Net spin moment per atom and band gap of crystals of space group Fm-3m that contain bromine

The following table gives net spin moment per atom and band gap for 6 crystals of space group Fm-3m that contain bromine, as calculated by GPAW at the r2SCAN level. Mean atomic masses are obtained from the formulas and are independent of the calculations.

```
crystal     mean atomic mass (u)  net moment per atom (μB)  band gap (eV)
Cs2MoBr6                   93.47                     0.222            0.0
Li6VBr8                    48.79                     0.200            2.4
HfTiBr6                    88.22                     0.250            0.0
Mg2FeBr6                   64.88                     0.471            0.0
K2ReBr6                    82.65                     0.333            1.7
Li6VBr2Cl6                 31.01                     0.200            2.6
```

Crystals with a larger band gap tend to have a smaller net spin moment per atom. One exception: band gap is 1.7 eV for K2ReBr6 and 0.0 eV for Cs2MoBr6, while net spin moment per atom is 0.333 μB for K2ReBr6 and 0.222 μB for Cs2MoBr6, so the net spin moment per atom of K2ReBr6 is larger despite its larger band gap.